### Survey of crystals of space group I4/mmm that contain carbon with respect to Debye temperature, minimum optical phonon frequency, elastic constant C13 and maximum zone-centre phonon frequency without LO shift

Listed below are 18 crystals of space group I4/mmm that contain carbon together with their Debye temperature, minimum optical phonon frequency, elastic constant C13 and maximum zone-centre phonon frequency without LO shift. Each value is the result of a PBEsol calculation performed in VASP.

<table>
<tr><th>crystal</th><th>elastic Debye temperature (K)</th><th>min. optical phonon at Γ (cm⁻¹)</th><th>C13 (GPa)</th><th>max. phonon at Γ, no LO shift (cm⁻¹)</th></tr>
<tr><td>C</td><td>2023</td><td>753.7</td><td>69.2</td><td>1328.8</td></tr>
<tr><td>Ti2VC3</td><td>961</td><td>258.1</td><td>125.9</td><td>700.3</td></tr>
<tr><td>Ti2NbCN2</td><td>870</td><td>208.5</td><td>114.2</td><td>656.9</td></tr>
<tr><td>ZrTi2C3</td><td>827</td><td>206.7</td><td>111.8</td><td>669.6</td></tr>
<tr><td>Ti2MoCN2</td><td>822</td><td>162.9</td><td>129.2</td><td>634.3</td></tr>
<tr><td>Ti4CN2</td><td>775</td><td>237.7</td><td>120.2</td><td>729.5</td></tr>
<tr><td>Zr3C2N</td><td>729</td><td>185.4</td><td>108.2</td><td>587.5</td></tr>
<tr><td>HfTi2C3</td><td>716</td><td>179.8</td><td>112.4</td><td>676.8</td></tr>
<tr><td>Zr3CN2</td><td>708</td><td>176.4</td><td>110.2</td><td>556.2</td></tr>
<tr><td>Nb2VCN2</td><td>701</td><td>125.0</td><td>95.8</td><td>774.3</td></tr>
<tr><td>Zr2HfCN2</td><td>636</td><td>159.7</td><td>110.6</td><td>568.6</td></tr>
<tr><td>Hf2TiC3</td><td>610</td><td>136.8</td><td>107.3</td><td>706.4</td></tr>
<tr><td>TiTa2W2C5</td><td>599</td><td>93.8</td><td>146.9</td><td>728.8</td></tr>
<tr><td>Hf2TaC3</td><td>582</td><td>139.8</td><td>110.6</td><td>661.4</td></tr>
<tr><td>LaNi2B2C</td><td>470</td><td>142.2</td><td>136.6</td><td>1275.0</td></tr>
<tr><td>LuNi2B2C</td><td>463</td><td>110.8</td><td>147.6</td><td>1309.7</td></tr>
<tr><td>Hf4CN2</td><td>432</td><td>129.7</td><td>124.4</td><td>661.3</td></tr>
<tr><td>YAg2B2C</td><td>390</td><td>66.7</td><td>93.1</td><td>1446.5</td></tr>
</table>

A higher Debye temperature mostly goes together with a higher minimum optical phonon frequency in this table. Not every pair follows the trend, however. Nb2VCN2 has a higher Debye temperature than LaNi2B2C, with 701 K compared with 470 K, but its minimum optical phonon frequency of 125.0 cm⁻¹ is lower than the 142.2 cm⁻¹ of LaNi2B2C. Of the crystals in the table, C has the highest Debye temperature at 2023 K, and YAg2B2C the lowest at 390 K.